Calculated formation energy, shear modulus, minimum optical phonon frequency and volume per atom of crystals that contain boron

For 11 crystals that contain boron, the formation energy, shear modulus, minimum optical phonon frequency and volume per atom given below were calculated at the SevenNet-l3i5 level using SevenNet.

\begin{tabular}{lrrrr}
\hline
crystal & formation energy (eV/atom) & shear modulus (GPa) & min. optical phonon at Γ (cm⁻¹) & volume per atom (Å³) \\
\hline
MnWB8 (P2/m) & -0.19 & 127.98 & 130 & 8.16 \\
VCoB2 (I-4m2) & -0.64 & 125.91 & 131 & 8.48 \\
CoWMoB2 (Cmmm) & -0.41 & 110.15 & 98 & 10.47 \\
FeCoB2 (I-4m2) & -0.40 & 91.58 & 142 & 7.95 \\
TiMo2B6 (R-3m) & -0.60 & 87.93 & 84 & 8.72 \\
Mn2GaB2 (Cmmm) & -0.40 & 86.00 & 158 & 9.33 \\
FeNi3B3 (Cc) & -0.28 & 74.15 & 90 & 8.61 \\
CoPtB2 (Pmn2\_1) & -0.25 & 68.50 & 71 & 9.64 \\
InB4Sb5 (Cm) & 0.40 & 36.16 & 42 & 20.95 \\
CsB3C5 (Amm2) & 0.07 & 35.24 & 53 & 15.54 \\
Pt2BC2 (I4/mmm) & 0.95 & 33.74 & -361 & 10.93 \\
\hline
\end{tabular}

The table shows a tendency for shear modulus and minimum optical phonon frequency to increase together: where the shear modulus is higher, the minimum optical phonon frequency is mostly higher. MnWB8 and Mn2GaB2 run against this tendency. The shear modulus of MnWB8 is higher (127.98 GPa against 86.00 GPa), yet its minimum optical phonon frequency is lower (130 cm⁻¹ against 158 cm⁻¹). Of the crystals listed, 4 contain cobalt. Their mean shear modulus is 99.03 GPa, while that of the others is 68.74 GPa. The phonon frequencies are tabulated with imaginary values shown as negative numbers. Any negative entry therefore signals that the structure, as given, is not stable.